### Crystals of three elements: computed density and formation energy

For 11 crystals of three elements, the density and formation energy were computed with PET-OMAD-S in UPET. The table shows them.

| crystal | density (g/cm³) | formation energy (eV/atom) |
|---|---|---|
| InBi2N3 (I4/mmm) | 10.19 | 0.4979 |
| W2GeSn3 (Cm) | 12.16 | 0.2717 |
| In2Ag2Sb (Cm) | 8.61 | 0.0617 |
| TaWMo10 (I4/mmm) | 11.81 | −0.0411 |
| Ga5Sb4As (R3m) | 5.53 | −0.1446 |
| NbBiTe4 (Pmn2_1) | 7.43 | −0.1995 |
| TaAl6W (P4/mmm) | 7.20 | −0.2223 |
| SrAlSi (P-6m2) | 3.28 | −0.4164 |
| CsAu3S2 (P-3m1) | 7.59 | −0.4471 |
| TiAlAu (half-Heusler) | 8.17 | −0.4543 |
| Sc4AlN5 (Immm) | 4.33 | −1.8917 |

As a tendency, a higher formation energy goes with a higher density. Ga5Sb4As and TiAlAu go against this. The formation energy of Ga5Sb4As is higher (−0.1446 eV/atom against −0.4543 eV/atom), but its density is lower (5.53 g/cm³ against 8.17 g/cm³). The same kind of exception occurs for TaAl6W and CsAu3S2. Although TaAl6W has the higher formation energy of the two (−0.2223 eV/atom against −0.4471 eV/atom), its density is lower: 7.20 g/cm³ against 7.59 g/cm³. The density ranges from 3.28 g/cm³ for SrAlSi to 12.16 g/cm³ for W2GeSn3.